## Crystals of space group P-42m that contain phosphorus: formation energy, lattice parameter c and mean nearest-neighbour distance

For 12 crystals of space group P-42m that contain phosphorus, we calculated the formation energy, lattice parameter c and mean nearest-neighbour distance with PET-MAD-S 1.6 in UPET, and the results are gathered in the table below.

```
crystal      formation energy (eV/atom)  c (Å)  mean nearest-neighbour distance (Å)
In4SbAsP2                        -0.304  6.128                                 2.62
In4SbAs2P                        -0.314  6.143                                 2.63
Mg2ZnAs2P4                       -0.065  5.819                                 2.47
Ga4Sb2AsP                        -0.306  5.886                                 2.48
Y4P2SeS2                         -1.571  6.486                                 2.70
B4Sb2AsP                          0.102  4.990                                 2.09
BaNaGaIn2P4                      -0.342  5.976                                 2.61
In4Sb2AsP                        -0.269  6.330                                 2.66
Y4P2Se2S                         -1.520  6.531                                 2.72
Al4Sb2AsP                        -0.410  5.925                                 2.50
BaNaGa2InP4                      -0.285  6.575                                 2.59
MgZn2As2P4                        0.015  5.702                                 2.46
```

- For the lattice parameter c, the two extremes are BaNaGa2InP4, at 6.575 Å, and B4Sb2AsP, at 4.990 Å.
- There is a general tendency for the mean nearest-neighbour distance to be larger in crystals whose lattice parameter c is larger.
- An exception appears with BaNaGa2InP4 and In4SbAs2P. The mean nearest-neighbour distance of BaNaGa2InP4 is smaller (2.59 Å, against 2.63 Å for In4SbAs2P), even though BaNaGa2InP4 has the larger lattice parameter c (6.575 Å, against 6.143 Å).
- The 8 crystals that contain arsenic have a mean lattice parameter c of 5.865 Å, while the others have a mean of 6.392 Å.
- Consider B4Sb2AsP 4.990 Å, Al4Sb2AsP 5.925 Å, Ga4Sb2AsP 5.886 Å, In4Sb2AsP 6.330 Å. A single element is replaced by the one below it in the same group, yet the lattice parameter c does not change in one direction throughout.